**Calculated shear modulus, lattice parameter b, lattice parameter a and minimum optical phonon frequency for crystals of space group Immm that contain nitrogen**

The shear modulus, lattice parameter b, lattice parameter a and minimum optical phonon frequency given below for 7 crystals of space group Immm that contain nitrogen come from calculations with SevenNet-0 in SevenNet 0.13.0.

\begin{tabular}{lrrrr}
\hline
crystal & shear modulus (GPa) & b (Å) & a (Å) & min. optical phonon at Γ (cm⁻¹) \\
\hline
Lu2YN3 & 102.9 & 4.81 & 3.40 & 107.2 \\
YSc2In2N5 & 86.0 & 4.69 & 3.31 & 95.7 \\
Sc4InN5 & 97.3 & 4.56 & 3.22 & 119.0 \\
Sc4GaN5 & 113.5 & 4.47 & 3.16 & 109.8 \\
Zr2Ti2CrN5 & 102.5 & 4.41 & 3.12 & 55.7 \\
Sc4AlN5 & 112.9 & 4.48 & 3.12 & -133.7 \\
Ti4CrN5 & 108.9 & 4.22 & 3.00 & 88.0 \\
\hline
\end{tabular}

- The lattice parameter a is largest for Lu2YN3 (3.40 Å) and smallest for Ti4CrN5 (3.00 Å).
- The lattice parameter b tends to follow the lattice parameter a, being larger for most crystals whose lattice parameter a is larger.
- Sc4GaN5 and Sc4AlN5 go against this tendency: with a lattice parameter a of 3.16 Å, Sc4GaN5 exceeds Sc4AlN5 (3.12 Å) in this respect, yet its lattice parameter b, 4.47 Å, is smaller than that of Sc4AlN5, 4.48 Å.
- Replacing one element by its heavier group neighbours raises the lattice parameter a at each step: Sc4AlN5 3.12 Å, Sc4GaN5 3.16 Å, Sc4InN5 3.22 Å.

In the phonon table, negative frequencies stand for imaginary ones, and an imaginary frequency means that the structure is not stable in this form.